**Table of minimum direct gaps for crystals of space group I-4**

The minimum direct gaps were calculated for 16 crystals of space group I-4. The method is PBEsol. The program is GPAW. Relaxation of the structures was done earlier, with r2SCAN. The mean atomic mass comes from the formula, not from the calculations.

| crystal | minimum direct gap (eV) | mean atomic mass (u) |
|---|---|---|
| ZnGaInTe4 | 0.939 | 109 |
| ZnSnPbSe4 | 1.158 | 101 |
| Ga2CdSe4 | 1.381 | 81 |
| ScTlAg2S4 | 0.921 | 74 |
| AlTlAg2S4 | 0.491 | 72 |
| HfSnS4 | 1.536 | 71 |
| SrCdSn2P4 | 0.253 | 70 |
| HfZnCu2S4 | 1.547 | 62 |
| MgCdSn2P4 | 0.815 | 62 |
| NaInW2O8 | 2.126 | 53 |
| YGa2InN4 | 1.611 | 50 |
| YScGa2N4 | 2.671 | 41 |
| Na2BeSnS4 | 2.322 | 38 |
| BeTeO4 | 3.347 | 33 |
| BeSeO4 | 4.864 | 25 |
| BeSO4 | 7.410 | 18 |

The largest value of the minimum direct gap is 7.410 eV, for BeSO4. The smallest is 0.253 eV, for SrCdSn2P4. The minimum direct gap and the mean atomic mass tend to move in opposite directions. A larger minimum direct gap mostly goes with a lower mean atomic mass. ZnSnPbSe4 is an exception. Its minimum direct gap is larger than that of SrCdSn2P4 (1.158 eV against 0.253 eV). But its mean atomic mass is higher: 101 u against 70 u. Consider BeSO4 7.410 eV, BeSeO4 4.864 eV, BeTeO4 3.347 eV. One element goes down a group from each crystal to the next. The minimum direct gap falls every time. Split the table into the 4 crystals that contain beryllium and the rest. The mean minimum direct gap is 4.486 eV for the first group and 1.287 eV for the second.